Point defects in crystals that contain nickel, with calculated maximum shift of a host atom and density of states near the Fermi level

Each row holds one of 14 point defects in crystals that contain nickel. The columns give the maximum shift of a host atom and density of states near the Fermi level, calculated with r2SCAN in the unnamed plane-wave code.

```
crystal      crystal structure                                                                  defect  max. shift of a host atom (Å)  DOS within 0.4 eV of the Fermi level (states/eV per atom)
Ni3S4                    Fd-3m                                      Ni-on-S antisite, cell of 28 atoms                           0.32                                                      0.512
NiSbSe                   P2_13                                     Se-on-Ni antisite, cell of 24 atoms                           0.26                                                      0.434
LaYNi2C4                  Pmm2                                             Y vacancy, cell of 31 atoms                           0.26                                                      0.298
CaZnNiP2                 I-4m2                                        H interstitial, cell of 26 atoms                           0.26                                                      0.407
HfNi2Si2                I4/mmm                                     Hf-on-Ni antisite, cell of 25 atoms                           0.24                                                      0.415
In2Ni9Sb                P4/mmm                       In-on-Ni antisite (site 4 of 4), cell of 48 atoms                           0.20                                                      0.692
Al7Ni                     C2/m                                            Ni vacancy, cell of 31 atoms                           0.12                                                      0.379
NiS                  NiAs type                                      S-on-Ni antisite, cell of 36 atoms                           0.09                                                      0.706
Al6Co3NiRu2               Pmmm        Al vacancy (next to 6 Al, 4 Co, 2 Ni and 2 Ru), cell of 23 atoms                           0.09                                                      0.522
NiMoP2                P6_3/mmc                                      P-on-Mo antisite, cell of 32 atoms                           0.08                                                      0.349
NiTe                 NiAs type  Ni vacancy, +0.5% biaxial strain in the (0001) plane, cell of 31 atoms                           0.07                                                      0.603
CoNiSi4                   R-3m                       Ni-on-Si antisite (4-fold site), cell of 24 atoms                           0.06                                                      0.353
Co3NiSi8                  R-3m                              Co vacancy (site 2 of 2), cell of 35 atoms                           0.05                                                      0.230
Ni2Cu7                   P-31m             Ni-on-Cu antisite (next to 6 Cu and 6 Ni), cell of 27 atoms                           0.02                                                      0.584
```

The largest value of the maximum shift of a host atom is 0.32 Å, for the Ni-on-S antisite in Ni3S4. The smallest is 0.02 Å, for the Ni-on-Cu antisite in Ni2Cu7. These data show no clear dependence of the density of states near the Fermi level on the maximum shift of a host atom. The 3 crystals that contain cobalt have a mean maximum shift of a host atom of 0.07 Å. The other crystals have a mean of 0.17 Å.